## Results for crystals of space group P4/nmm: shear modulus, elastic constant C12 and minimum direct gap

PBEsol calculations in GPAW gave the shear modulus, elastic constant C12 and minimum direct gap listed here for 15 crystals of space group P4/nmm. The mean atomic mass came from the formula, not from the calculations.

```json
[
  {"crystal": "WO3", "shear modulus (GPa)": 96.8, "mean atomic mass (u)": 57.96, "C12 (GPa)": 193.00, "minimum direct gap (eV)": 0.53},
  {"crystal": "ZrSeO", "shear modulus (GPa)": 87.0, "mean atomic mass (u)": 62.06, "C12 (GPa)": 137.83, "minimum direct gap (eV)": 0.42},
  {"crystal": "LiBeSb", "shear modulus (GPa)": 23.3, "mean atomic mass (u)": 45.90, "C12 (GPa)": 8.72, "minimum direct gap (eV)": 0.84},
  {"crystal": "SrCdSbF", "shear modulus (GPa)": 21.8, "mean atomic mass (u)": 85.20, "C12 (GPa)": 21.94, "minimum direct gap (eV)": 0.73},
  {"crystal": "KMgP", "shear modulus (GPa)": 21.7, "mean atomic mass (u)": 31.46, "C12 (GPa)": 8.81, "minimum direct gap (eV)": 1.81},
  {"crystal": "PbClF", "shear modulus (GPa)": 21.3, "mean atomic mass (u)": 87.22, "C12 (GPa)": 47.28, "minimum direct gap (eV)": 3.31},
  {"crystal": "BaClF", "shear modulus (GPa)": 20.6, "mean atomic mass (u)": 63.93, "C12 (GPa)": 26.96, "minimum direct gap (eV)": 5.24},
  {"crystal": "KMgAs", "shear modulus (GPa)": 19.4, "mean atomic mass (u)": 46.11, "C12 (GPa)": 8.12, "minimum direct gap (eV)": 1.26},
  {"crystal": "NaLiSe", "shear modulus (GPa)": 18.9, "mean atomic mass (u)": 36.30, "C12 (GPa)": 18.52, "minimum direct gap (eV)": 2.44},
  {"crystal": "KMgSb", "shear modulus (GPa)": 15.5, "mean atomic mass (u)": 61.72, "C12 (GPa)": 7.58, "minimum direct gap (eV)": 1.34},
  {"crystal": "RbMgSb", "shear modulus (GPa)": 14.0, "mean atomic mass (u)": 77.18, "C12 (GPa)": 7.81, "minimum direct gap (eV)": 1.15},
  {"crystal": "CsMgSb", "shear modulus (GPa)": 12.6, "mean atomic mass (u)": 92.99, "C12 (GPa)": 6.53, "minimum direct gap (eV)": 0.86},
  {"crystal": "KNaSe", "shear modulus (GPa)": 10.9, "mean atomic mass (u)": 47.02, "C12 (GPa)": 14.75, "minimum direct gap (eV)": 2.16},
  {"crystal": "KNaTe", "shear modulus (GPa)": 9.8, "mean atomic mass (u)": 63.23, "C12 (GPa)": 6.29, "minimum direct gap (eV)": 1.99},
  {"crystal": "CsLiTe", "shear modulus (GPa)": 9.8, "mean atomic mass (u)": 89.15, "C12 (GPa)": 8.11, "minimum direct gap (eV)": 2.28}
]
```

Down the group (KMgP 21.7 GPa, KMgAs 19.4 GPa, KMgSb 15.5 GPa), the shear modulus went down step by step. Where the elastic constant C12 was higher, the shear modulus was mostly higher too.

BaClF and LiBeSb did not fit the tendency. BaClF had the higher elastic constant C12, 26.96 GPa against 8.72 GPa, and still the lower shear modulus, 20.6 GPa against 23.3 GPa. KNaSe and KMgAs were a further exception: KNaSe had the higher elastic constant C12 (14.75 GPa against 8.12 GPa), yet its shear modulus was lower than that of KMgAs (10.9 GPa against 19.4 GPa).